## Calculated band gap and ionisation energy of films with (11-20) faces

In the following table, 17 films with (11-20) faces are compared by their band gap and ionisation energy, each value calculated with HSE06 in VASP. Relaxed structures were taken from a prior step with PBE.

```
crystal          crystal structure              film  band gap (eV)  ionisation energy (eV)
Al2CS(11-20)                   R3m             5.2 Å            0.8                     4.9
SnPbTeS(11-20)                 R3m             6.6 Å            0.8                     4.7
Si(11-20)                      R-3  16.5 Å, H-capped            0.8                     4.7
GeTe(11-20)                    R3m            10.5 Å            1.0                     5.1
ScInN2(11-20)                 R-3m             9.9 Å            1.3                     4.8
NaGeN(11-20)                P6_3mc             9.3 Å            1.6                     3.6
Al2AsP(11-20)                 P3m1             5.9 Å            1.8                     6.0
Si3Sn(11-20)                  P3m1   8.1 Å, H-capped            2.2                     5.1
CdPbTeSe(11-20)                R3m             8.7 Å            2.3                     5.5
Cd2TeSe(11-20)                P3m1             6.8 Å            2.4                     6.1
ZnCdTe2(11-20)                P3m1             9.0 Å            2.5                     5.9
LaCuSO(11-20)                P-6m2             6.0 Å            2.8                     4.4
Al3AsP2(11-20)                P3m1             3.9 Å            2.9                     6.4
MgZnO2(11-20)                  R3m             8.2 Å            3.4                     6.7
PbSb2O6(11-20)               P-31m             8.1 Å            3.5                     8.1
Al2PN(11-20)                   R3m             3.5 Å            3.6                     6.5
Na3I2Cl(11-20)               P-3m1             6.6 Å            4.1                     6.3
```

Taken on their own, the 3 crystals that contain oxygen give a mean band gap of 3.2 eV, against 2.0 eV for the rest. A tendency can be seen for the band gap to be larger in crystals whose ionisation energy is higher. GeTe(11-20) and LaCuSO(11-20) run against this tendency: the ionisation energy of GeTe(11-20) is higher (5.1 eV against 4.4 eV), yet its band gap is smaller (1.0 eV against 2.8 eV).